The table below lists the formation energy, volume per atom and density of 9 crystals that contain hafnium, as calculated with PBEsol in VASP 6.6.1.

| crystal | formation energy (eV/atom) | volume per atom (Å³) | density (g/cm³) |
|---|---|---|---|
| NaLiSc2Hf4O12 (Pm) | −3.3569 | 11.564 | 7.36 |
| Ca3ZrHfO7 (I4mm) | −3.2461 | 13.848 | 5.02 |
| HfNbO4 (Pmn2_1) | −2.9020 | 19.813 | 4.68 |
| Ba2HfPbO6 (Fm-3m) | −2.6688 | 14.889 | 8.44 |
| YHfNO2 (Pmma) | −2.6676 | 13.339 | 7.80 |
| HfSnN2F2 (P-4m2) | −1.6908 | 11.774 | 8.54 |
| HfFeSi (Pnma) | −0.8559 | 14.110 | 10.29 |
| HfMoC (P31m) | −0.5086 | 13.719 | 11.56 |
| Hf2MnNi (P4/mmm) | −0.3559 | 15.219 | 12.84 |

A broad positive relation between density and formation energy is observed: a higher density mostly goes with a higher formation energy. This does not hold for NaLiSc2Hf4O12 compared with HfNbO4. With a higher density, 7.36 g/cm³ versus 4.68 g/cm³, NaLiSc2Hf4O12 nonetheless has a lower formation energy, −3.3569 eV/atom versus −2.9020 eV/atom. The densities range from 4.68 g/cm³ for HfNbO4 to 12.84 g/cm³ for Hf2MnNi. Separating the 5 crystals that contain oxygen from the others gives mean densities of 6.66 g/cm³ and 10.81 g/cm³, respectively.